### Results for crystals that contain arsenic: band gaps

Calculations with PBE0 in VASP 6.6.1 were carried out for 11 crystals that contain arsenic. The table gives the resulting band gaps. Prior to these calculations, all structures were relaxed with r2SCAN. The mean atomic mass listed in the table is not a result of the calculations but follows directly from the chemical formula.

```
crystal      structure  band gap (eV)  mean atomic mass (u)
InAsS4             I-4           3.84                  53.0
AlAsS4             I-4           3.56                  38.4
Al4In2As3P3         Cm           2.63                  54.6
In4AsP3          I-42m           1.75                  78.4
AlGaIn4As6          Cm           1.35                  83.8
In3As2P           C222           1.33                  87.5
AlGaSbAs            Cm           1.25                  73.3
In7As6P             R3           1.19                  91.7
AlInSbAs          P3m1           0.84                  84.6
GaAs              Pa-3           0.70                  72.3
GaInSbAs         I-4m2           0.65                  95.3
```

Crystals with a higher mean atomic mass tend to have a smaller band gap, although the relation is not strict. The tendency does not hold for In3As2P and GaAs: with 87.5 u the mean atomic mass of In3As2P is higher than the 72.3 u of GaAs, while the band gap of In3As2P, 1.33 eV, is larger than that of GaAs, 0.70 eV. The mean band gap is 0.99 eV for the 4 crystals that contain gallium and 2.16 eV for all other crystals in the table. The largest band gap in the table belongs to InAsS4 (3.84 eV), the smallest to GaInSbAs (0.65 eV).